### A computational survey of lattice thermal conductivity at 300 K and density in crystals of three elements

Here I report calculated lattice thermal conductivity at 300 K and density for 8 crystals of three elements. All values come from PBEsol calculations carried out in VASP.

| crystal | lattice thermal conductivity at 300 K (W/(m K)) | density (g/cm³) |
|---|---|---|
| NaMgP (P4/nmm) | 2.47 | 2.1 |
| NaAlO2 (P4_12_12) | 4.77 | 2.7 |
| NaCuO2 (C2/m) | 15.52 | 4.3 |
| Sc3GaN4 (R-3m) | 10.21 | 5.0 |
| Zn2CdTe3 (I-4m2) | 6.44 | 5.8 |
| InTlS2 (P6_3/mmc) | 1.38 | 6.8 |
| LuNiSb (half-Heusler) | 12.13 | 10.0 |
| CdSb2O6 (P-31m) | 8.20 | 6.5 |

In terms of lattice thermal conductivity at 300 K, NaCuO2 (15.52 W/(m K)) and InTlS2 (1.38 W/(m K)) mark the two ends of the set. Within this table, the lattice thermal conductivity at 300 K and the density appear to be unrelated.